So what we're looking at is Young's modulus, maximum zone-centre phonon frequency without LO shift, formation energy and Debye temperature for 19 crystals that contain niobium, all calculated with PET-OMat-S in UPET 0.3.1.

\begin{tabular}{lrrrr}
\hline
crystal & Young's modulus (GPa) & max. phonon at Γ, no LO shift (cm⁻¹) & formation energy (eV/atom) & elastic Debye temperature (K) \\
\hline
Hf2TiNbN4 (Pmmm) & 339.0 & 553 & -1.59 & 529 \\
Hf3Nb5N8 (Pmm2) & 399.6 & 640 & -1.34 & 578 \\
ZrNb4N5 (R-3m) & 231.9 & 509 & -1.09 & 493 \\
TiNbCr2N2 (P4mm) & 365.4 & 584 & -0.90 & 683 \\
Ti2NbSiC2 (P-6m2) & 313.7 & 659 & -0.78 & 694 \\
TiNbC2 (P4/mmm) & 427.5 & 596 & -0.73 & 781 \\
Ta3NbC4 (C2/m) & 441.2 & 655 & -0.61 & 550 \\
ZrTaNb2Si8 (C222) & 283.2 & 411 & -0.52 & 577 \\
Ti3NbSi4Ge4 (C2) & 230.5 & 384 & -0.47 & 538 \\
TaNb2Ge6 (C222) & 229.2 & 253 & -0.31 & 416 \\
Zr3Nb3SnSb (R3) & 74.7 & 218 & -0.27 & 225 \\
Nb3Al7Ru2 (Fmmm) & 106.3 & 358 & -0.26 & 343 \\
TaNbMo3 (R3m) & 220.5 & 238 & -0.13 & 355 \\
TiNb2Cu6Pt (P4mm) & 127.0 & 248 & -0.07 & 307 \\
Nb2W3Mo2 (C2/m) & 252.4 & 263 & -0.05 & 350 \\
NbCo2Ni (Pmm2) & 216.7 & 255 & -0.04 & 438 \\
Sc2ZrNbAg4 (Pmm2) & 76.5 & 201 & -0.01 & 241 \\
Nb3W (P2/m) & 69.3 & 223 & 0.00 & 193 \\
NbMnBi2 (P-3m1) & 63.2 & 171 & 0.35 & 181 \\
\hline
\end{tabular}

A crystal with a higher Debye temperature here usually also has a higher maximum zone-centre phonon frequency without LO shift, though it isn't a strict rule. Against the trend, TiNbCr2N2 has a higher Debye temperature than Ta3NbC4, 683 K against 550 K, and a maximum zone-centre phonon frequency without LO shift that is lower, 584 cm⁻¹ against 655 cm⁻¹. The Debye temperature spans from 181 K for NbMnBi2 up to 781 K for TiNbC2. For Hf3Nb5N8 and ZrTaNb2Si8 the Debye temperature hardly differs (578 K and 577 K), while the maximum zone-centre phonon frequency without LO shift clearly does (640 cm⁻¹ and 411 cm⁻¹). Averaged over the 3 crystals that contain carbon, the Debye temperature is 675 K, while the others come to 403 K.